The table below lists the minimum direct gap and ionisation energy of 7 films with (110) faces. All values were calculated with LAK in VASP. The crystal structures used here had previously been relaxed with r2SCAN.

| crystal | crystal structure | film | minimum direct gap (eV) | ionisation energy (eV) |
|---|---|---|---|---|
| AlN(110) | zinc blende | 9.3 Å | 3.50 | 5.87 |
| BAs(110) | zinc blende | 16.9 Å | 1.97 | 5.35 |
| GaAs(110) | zinc blende | 12.1 Å | 1.67 | 5.23 |
| SnPbTe2(110) | P4/mmm | 12.7 Å | 0.73 | 4.09 |
| SrSe(110) | rock salt | 8.8 Å | 2.39 | 4.45 |
| TaAlO4(110) | I4_1md | 4.6 Å | 4.41 | 8.39 |
| HfSnO4(110) | I4_1md | 7.2 Å | 2.99 | 8.15 |

- The table suggests a connection between ionisation energy and minimum direct gap. Crystals with a higher ionisation energy usually show a larger minimum direct gap as well.
- The trend does not hold for BAs(110) and SrSe(110). Although the ionisation energy of BAs(110) is higher (5.35 eV compared with 4.45 eV), its minimum direct gap of 1.97 eV is smaller than the 2.39 eV of SrSe(110).
- Of the crystals in the table, TaAlO4(110) has the largest minimum direct gap, 4.41 eV, and SnPbTe2(110) has the smallest, 0.73 eV.